Table of gap between filled and empty levels, outward shift of the neighbours and defect formation energy, calculated with PBEsol in VASP 6.6.1, covering 8 point defects in crystals that contain oxygen.

```
crystal	crystal structure	defect	gap between filled and empty levels (eV)	mean outward shift of neighbours (Å)	defect formation energy (eV)
MgScGaO4	R3m	Sc vacancy, cell of 27 atoms	0.00	0.26	13.676
TiSn3O8	Cmmm	Sn vacancy (site 1 of 2), cell of 23 atoms	0.00	0.17	11.635
MgSe2O5	Pbcn	Mg vacancy, cell of 31 atoms	1.73	0.16	8.251
Mg3Zn2O5	C2/m	Zn vacancy, cell of 29 atoms	0.00	0.13	4.698
Ni3TeO6	R3	Ni vacancy (site 2 of 3), cell of 39 atoms	0.00	0.09	1.383
MgGeO3	R-3	Mg vacancy, cell of 39 atoms	0.02	0.09	9.091
Mg2ZnO3	Immm	Zn-on-Mg antisite, +1.5% biaxial strain in the (001) plane, cell of 30 atoms	2.41	0.02	2.873
ZrSiO4	I4_1/a	Si-on-Zr antisite, cell of 24 atoms	3.09	-0.05	6.087
```

In crystals whose outward shift of the neighbours is larger, the gap between filled and empty levels is mostly smaller. Against the trend, the Mg vacancy in MgSe2O5 has a gap between filled and empty levels of 1.73 eV, larger than the 0.00 eV of the Ni vacancy in Ni3TeO6, even though its outward shift of the neighbours of 0.16 Å is larger than the 0.09 Å of the Ni vacancy in Ni3TeO6. Each defect is neutral, and its energy assumes atoms are exchanged with the pure elements.